## Results for crystals of space group Imm2: bulk modulus, Debye temperature, shear modulus and mean nearest-neighbour distance

The table covers 8 crystals of space group Imm2. Their bulk modulus, Debye temperature, shear modulus and mean nearest-neighbour distance were obtained from calculations with PET-OMat-S in UPET.

```
crystal    bulk modulus (GPa)  elastic Debye temperature (K)  shear modulus (GPa)  mean nearest-neighbour distance (Å)
RhRu3                   284.7                         496.96                  158                                2.651
Zr3HfTiN5               242.0                         592.38                  134                                2.233
AlNiCu                  148.3                         369.36                   44                                2.502
Fe2CoNi                 146.3                         338.09                   43                                2.482
InFe2Pb                  72.0                         240.16                   35                                2.668
Ga2InSbP2                56.6                         283.33                   30                                2.474
AlGa4Sb5                 46.5                         257.17                   30                                2.691
Al4InSb5                 45.2                         251.43                   25                                2.711
```

Al4InSb5 has the largest mean nearest-neighbour distance in the table (2.711 Å), and Zr3HfTiN5 has the smallest mean nearest-neighbour distance (2.233 Å). A higher Debye temperature mostly goes with a smaller mean nearest-neighbour distance. Compare RhRu3 and Ga2InSbP2: Debye temperature 496.96 K and 283.33 K, mean nearest-neighbour distance 2.651 Å and 2.474 Å. Despite the higher Debye temperature, RhRu3 has the larger mean nearest-neighbour distance.